The table lists the ionisation energy, surface energy and band gap of 14 films that contain thallium, calculated with PBEsol in Quantum ESPRESSO 7.5.

```
crystal            crystal structure    film  ionisation energy (eV)  surface energy (J/m²)  band gap (eV)
NaTlGeF6(110)                  F-43m   8.8 Å                   7.605                   0.23          5.215
Na4TlBrCl4(11-20)               R-3m   8.1 Å                   5.819                   0.27          3.506
KTlBr2(11-20)                  P-3m1   9.0 Å                   5.550                   0.18          3.177
YTlBr4(010)                     Cmmm  20.9 Å                   6.469                   0.03          2.833
InTlS2(11-20)               P6_3/mmc   3.8 Å                   5.708                   0.23          2.002
CsTlP2S6(100)                   Imm2   7.1 Å                   5.665                   0.09          1.772
CaScTlN2(11-20)                  R3m   6.8 Å                   3.752                   1.35          1.373
TlBiS2(11-20)                   R-3m   8.2 Å                   4.720                   0.36          1.365
AlTlAsP(11-20)                  P3m1   8.2 Å                   5.338                   0.53          1.155
ZnGaTlO4(11-20)                  R3m   8.5 Å                   5.943                   0.89          0.526
VTl2CS(11-20)                  P-6m2   3.5 Å                   3.608                   0.68          0.309
TlCuSe2(110)                   I-42d   6.2 Å                   4.992                   0.36          0.248
TlMo3Te3(0001)                P6_3/m   9.1 Å                   4.536                   0.91          0.175
Ba2TlPCl2(11-20)               P-6m2   6.6 Å                   2.758                   0.43          0.172
```

The highest ionisation energy in the table belongs to NaTlGeF6(110), at 7.605 eV, and the lowest to Ba2TlPCl2(11-20), at 2.758 eV. As a tendency, the ionisation energy increases with the band gap. An exception appears when KTlBr2(11-20) is compared with ZnGaTlO4(11-20). With a band gap of 3.177 eV against 0.526 eV, KTlBr2(11-20) has the larger band gap, while its ionisation energy (5.550 eV) is lower than that of ZnGaTlO4(11-20) (5.943 eV).